**Results for crystals that contain arsenic: formation energies**

This table covers 19 crystals that contain arsenic. Their formation energies come from PBE+D3(BJ) calculations run in VASP. Of the quantities shown, the mean atomic mass is the one set by the formula alone.

```
crystal         structure  mean atomic mass (u)  formation energy (eV/atom)
CdHgAsI              P3m1                   129                       −0.20
Ca3TaAsO7            I4mm                    41                       −2.57
Al2BiAs               R3m                    84                       −0.06
ScAl2AsP2           P-6m2                    39                       −0.33
BSbAsN                R3m                    55                        0.14
WAsBr                P3m1                   113                        0.06
ScAs3Te2Se            R3m                    86                       −0.25
BiAsPI               P3m1                   110                       −0.06
AuAsPF               P3m1                    80                       −0.13
B2AsN                Amm2                    28                        0.09
WAsI                P-6m2                   129                        0.31
GaInAsP              P3m1                    73                       −0.22
As2Te2S               R3m                    87                       −0.04
B2SbAs3             P-3m1                    61                        0.23
Zn2HgAsP             P4mm                    87                        0.14
Bi4SbAs3Te6Se6         Pm                   121                       −0.21
CdHgAsF             P-6m2                   102                       −0.62
TaAsBr              P-6m2                   112                       −0.29
BiSb2AsTe3Se3          Pm                   115                       −0.20
```

The formation energy and the mean atomic mass vary here without an evident connection. The formation energy ranges from −2.57 eV/atom for Ca3TaAsO7 to 0.31 eV/atom for WAsI.